# Computed Poisson's ratio, transverse speed of sound, shear modulus and density of crystals of three elements

The Poisson's ratio, transverse speed of sound, shear modulus and density in the following table are calculated values. They were obtained with PBEsol in the unnamed code for 19 crystals of three elements.

| crystal | structure | Poisson's ratio | transverse speed of sound (km/s) | shear modulus (GPa) | density (g/cm³) |
|---|---|---|---|---|---|
| LiBS2 | I-42d | 0.280 | 3.993 | 37 | 2.3 |
| Ga2HgSe2 | C2/m | 0.277 | 1.323 | 11 | 6.3 |
| Al4Ni3Cu | Cmmm | 0.296 | 3.577 | 77 | 6.0 |
| Mo3As2P | P-62c | 0.260 | 3.778 | 121 | 8.5 |
| Cd4TeSe3 | P3m1 | 0.368 | 1.563 | 14 | 5.7 |
| PtTeS | F-43m | 0.293 | 1.670 | 22 | 8.0 |
| AlRe2B2 | Cmmm | 0.305 | 3.175 | 134 | 13.3 |
| BaSrO2 | P-3m1 | 0.301 | 2.536 | 38 | 5.9 |
| MgTiO3 | R-3 | 0.280 | 4.766 | 89 | 3.9 |
| Ca3PbF8 | Pm-3m | 0.316 | 2.734 | 35 | 4.7 |
| Mg3ZnF8 | Immm | 0.302 | 3.579 | 46 | 3.6 |
| CaMg2Sb2 | P-3m1 | 0.233 | 2.638 | 28 | 4.0 |
| NbW2Si6 | C222 | 0.201 | 4.375 | 163 | 8.5 |
| Nb5MnGe2 | P-4m2 | 0.293 | 3.289 | 95 | 8.8 |
| In5AsP4 | I-4 | 0.292 | 2.507 | 31 | 5.0 |
| Bi2SeO6 | Ccce | 0.330 | 2.348 | 44 | 7.9 |
| V2CN | P-6m2 | 0.327 | 4.493 | 107 | 5.3 |
| La2CuAg | P4/mmm | 0.362 | 1.525 | 18 | 7.6 |
| Ti2VPt | Heusler | 0.330 | 2.694 | 70 | 9.7 |

In most cases, the crystals whose shear modulus is higher are also those whose transverse speed of sound is higher. One exception is AlRe2B2, whose shear modulus of 134 GPa is higher than the 37 GPa of LiBS2, whilst its transverse speed of sound, 3.175 km/s, is lower than 3.993 km/s.